Listed below are 6 crystals of space group P-4 together with their density, mean nearest-neighbour distance and band gap. These quantities were computed with PBE, and the calculations were run in CP2K 2026.2.

| crystal | density (g/cm³) | mean nearest-neighbour distance (Å) | band gap (eV) |
|---|---|---|---|
| MgGeAsP | 3.5 | 2.462 | 0.9 |
| Zn4Si3GeP8 | 3.5 | 2.306 | 1.4 |
| Zn4Si3GeN8 | 5.1 | 1.846 | 2.8 |
| MgZn8SnO10 | 5.2 | 2.029 | 0.8 |
| Ta3VO10 | 6.4 | 1.793 | 2.1 |
| Pd8PI | 9.9 | 2.421 | 0.0 |

The mean nearest-neighbour distance and the band gap vary largely in opposite directions: a larger mean nearest-neighbour distance usually coincides with a smaller band gap. A counterexample is provided by MgGeAsP and MgZn8SnO10. With a mean nearest-neighbour distance of 2.462 Å, MgGeAsP exceeds the 2.029 Å of MgZn8SnO10 in this respect, yet its band gap is larger: 0.9 eV, as opposed to 0.8 eV for MgZn8SnO10. Among the crystals in the table, MgGeAsP has the largest mean nearest-neighbour distance, at 2.462 Å, and Ta3VO10 has the smallest mean nearest-neighbour distance, at 1.793 Å. Calculations with PBE ordinarily yield band gaps below the experimental values. It is known that PBE commonly overestimates volumes by a small margin and correspondingly underestimates densities.